**Calculated density and lattice parameter a of crystals with the Heusler structure**

For 9 crystals with the Heusler structure we have calculated the density and lattice parameter a with MACE-MPA-0, using MACE, and the results are collected in the following table. The mean atomic mass needs no calculation of this kind, since the formula determines it.

```
crystal	density (g/cm³)	mean atomic mass (u)	a (Å)
TaAlNi2	10.147	81.3	5.9716
Ni2RuGe	9.604	72.8	5.8608
Ni2AgGe	9.253	74.5	5.9799
ZrCo2Sn	8.862	82.0	6.2631
LiZn2Ru	7.178	59.7	6.0455
ZrAlNi2	6.798	58.9	6.1285
LaCeMg2	4.566	81.9	7.8110
CsNa2Bi	4.546	97.0	8.2754
LiMg2Ge	2.880	32.0	6.6615
```

Crystals with a higher density tend to have a smaller lattice parameter a, though the rule is not without exceptions. One departure from the rule is found in TaAlNi2, whose density of 10.147 g/cm³ is higher than the 9.604 g/cm³ of Ni2RuGe, while its lattice parameter a of 5.9716 Å is larger than the 5.8608 Å of Ni2RuGe. The lattice parameter a spans a range from 5.8608 Å for Ni2RuGe up to 8.2754 Å for CsNa2Bi.